For 10 crystals that contain oxygen, the density and volume per atom were calculated with BLYP, using VASP 6.6.1. The table collects the results. The mean atomic mass is not a calculated result. It follows directly from the formula.

```
crystal         structure  density (g/cm³)  mean atomic mass (u)  volume per atom (Å³)
CO2                 I-42d             3.02                  14.7                   8.1
SiO2               P6_422             2.34                  20.0                  14.2
SiO2             P4_12_12             2.08                  20.0                  16.0
FeO             rock salt             5.74                  35.9                  10.4
CuO              P4_2/mmc             5.64                  39.8                  11.7
CuO              wurtzite             5.48                  39.8                  12.1
BaZrO3   cubic perovskite             5.86                  55.3                  15.7
In2O3                R-3c             6.72                  55.5                  13.7
BaO2               I4/mmm             5.16                  56.4                  18.1
HfO2             fluorite            10.40                  70.2                  11.2
```

Of all entries, HfO2 shows the highest density and SiO2 (P4_12_12) the lowest density. The mean atomic mass and the density tend to rise together: a higher mean atomic mass usually comes with a higher density. BaO2 and FeO go against the tendency. With 56.4 u against 35.9 u, the mean atomic mass of BaO2 is higher, while its density, 5.16 g/cm³, is lower than that of FeO, 5.74 g/cm³. Although BaO2 has the heavier atoms, it is the less dense of the two. Its atoms take up more room, 18.1 Å³ against 10.4 Å³ for FeO, and that is the reason. Volumes from BLYP tend to be slightly too large, which makes the densities slightly too low.